Crystals that contain arsenic: calculated density, formation energy and mean nearest-neighbour distance

Listed below are 17 crystals that contain arsenic together with their density, formation energy and mean nearest-neighbour distance, as calculated with PET-OMat-S in UPET. The mean atomic mass column needs no calculation, since it is fixed by the formula of each crystal.

| crystal | structure | density (g/cm³) | formation energy (eV/atom) | mean nearest-neighbour distance (Å) | mean atomic mass (u) |
|---|---|---|---|---|---|
| Ta2Nb3As5 | C2/m | 8.865 | −0.2083 | 2.61 | 102 |
| LaWAs3 | R-3c | 7.900 | −0.3390 | 2.63 | 110 |
| Ni2BiAsP2 | P2_1 | 7.708 | −0.1592 | 2.34 | 77 |
| InBiSbAs | R3m | 7.607 | 0.1007 | 2.99 | 130 |
| In3AgAs2Te2 | P-4m2 | 5.519 | −0.2594 | 2.73 | 107 |
| GaIn2As3 | I-4m2 | 5.245 | −0.2501 | 2.60 | 87 |
| Ga4In4SbAs7 | Amm2 | 5.233 | −0.2360 | 2.57 | 87 |
| In4Sb2AsP | P-42m | 5.222 | −0.1411 | 2.70 | 101 |
| AlIn5As6 | P3m1 | 5.087 | −0.2596 | 2.63 | 88 |
| Y2In3BAs6 | Cm | 5.073 | −0.3278 | 2.51 | 82 |
| Ga6Sb3AsP2 | P31m | 4.926 | −0.1985 | 2.49 | 77 |
| AlIn2SbAs4 | P3m1 | 4.825 | −0.0885 | 2.63 | 85 |
| AlGa3SbAs3 | Pmm2 | 4.802 | −0.3031 | 2.51 | 73 |
| GaAlAs2 | Cm | 4.325 | −0.4014 | 2.48 | 62 |
| Al3GaB2As6 | P31m | 4.272 | −0.1598 | 2.26 | 52 |
| Al3InAs2P2 | Pm | 3.608 | −0.4612 | 2.43 | 51 |
| Al3AsPN | Imm2 | 3.186 | −0.5903 | 2.20 | 33 |

The density spans a range from 3.186 g/cm³ for Al3AsPN to 8.865 g/cm³ for Ta2Nb3As5. Crystals with a higher mean atomic mass mostly show a higher density too, even if a few do not follow this pattern. Compare AlIn5As6 with Ni2BiAsP2. Although AlIn5As6 has the higher mean atomic mass (88 u versus 77 u), its density of 5.087 g/cm³ is lower than that of Ni2BiAsP2, which is 7.708 g/cm³. One might expect the crystal with heavier atoms to be the denser one. For AlIn5As6 and Ni2BiAsP2 this is not so, because the volume per atom of AlIn5As6, 28.58 Å³, is enough above that of Ni2BiAsP2, 16.63 Å³, to make AlIn5As6 the less dense. The 7 crystals that contain aluminium have a mean density of 4.301 g/cm³, the others one of 6.330 g/cm³. With a mean atomic mass of 102 u for Ta2Nb3As5 and 101 u for In4Sb2AsP, the two crystals are close in this respect, but their density values of 8.865 g/cm³ and 5.222 g/cm³ are clearly apart.